Electron affinity and ionisation energy of films that contain zinc

Listed are 11 films that contain zinc. For each, electron affinity and ionisation energy were calculated with PBE, using SIESTA 5.4.2. The calculations use structures previously relaxed with PBEsol.

| crystal | crystal structure | film | electron affinity (eV) | ionisation energy (eV) |
|---|---|---|---|---|
| Mg2ZnO3(10-10) | P-3m1 | 10.4 Å | 3.6 | 3.759 |
| YZnPO(11-20) | R-3m | 9.6 Å | 2.6 | 3.894 |
| MnZnTe2(11-20) | R3m | 6.5 Å | 4.4 | 4.518 |
| ZnSe2(110) | Pa-3 | 6.6 Å | 4.2 | 5.013 |
| Zn5Te2S3(100) | C2 | 17.8 Å | 4.0 | 5.215 |
| MgZnHgTe3(11-20) | P3m1 | 4.5 Å | 3.0 | 5.395 |
| ZnHgSe2(11-20) | P3m1 | 6.2 Å | 3.9 | 5.715 |
| Zn2CdHgS4(010) | Cm | 7.9 Å | 3.7 | 5.856 |
| Zn3Hg2SeS4(11-20) | R3m | 4.0 Å | 3.4 | 5.881 |
| Zn3CdHgS5(11-20) | R3m | 7.8 Å | 3.9 | 5.993 |
| MgZn2CdS4(11-20) | P3m1 | 7.8 Å | 3.4 | 6.291 |

In this table, ionisation energy does not follow electron affinity in any clear way. Among the crystals listed, electron affinity is largest for MnZnTe2(11-20) and smallest for YZnPO(11-20), with 4.4 eV and 2.6 eV respectively.